For 7 crystals that contain hafnium, the mean nearest-neighbour distance, density and formation energy were calculated with PET-OMat-S, using UPET. The values are given in the table below. A note on the mass column. No calculation is needed for it. It comes from the chemical formula alone.

```
crystal           mean nearest-neighbour distance (Å)  mean atomic mass (u)  density (g/cm³)  formation energy (eV/atom)
HfTaN2 (P4/mmm)                                 2.235                    97             14.4                       −1.36
Hf6BiSb (P-6m2)                                 3.096                   175             13.1                       −0.11
Hf2TiN3 (I4/mmm)                                2.185                    74             11.1                       −1.80
Hf5Te4 (I4/m)                                   2.939                   156             10.6                       −0.65
Hf2TiMoN4 (P4mm)                                2.119                    70             10.6                       −1.40
Zr3Hf2N5 (R-3m)                                 2.265                    70              9.7                       −1.82
HfTi2N3 (P-3m1)                                 2.168                    53              8.4                       −1.77
```

Start with the extremes. Hf6BiSb has the highest formation energy in the table, at −0.11 eV/atom. Zr3Hf2N5 has the lowest, at −1.82 eV/atom. The formation energy and the mean atomic mass tend to rise together in this table. A crystal with a higher formation energy will most often have a higher mean atomic mass. A few may break the pattern. Here is a case that breaks the rule. Hf2TiMoN4 has a formation energy of −1.40 eV/atom, Hf2TiN3 one of −1.80 eV/atom. So the formation energy is higher for Hf2TiMoN4. Its mean atomic mass is 70 u, though, and that is lower than 74 u for Hf2TiN3. The mean formation energy is −1.66 eV/atom for the 3 crystals that contain titanium. It is −0.99 eV/atom for the others in the table.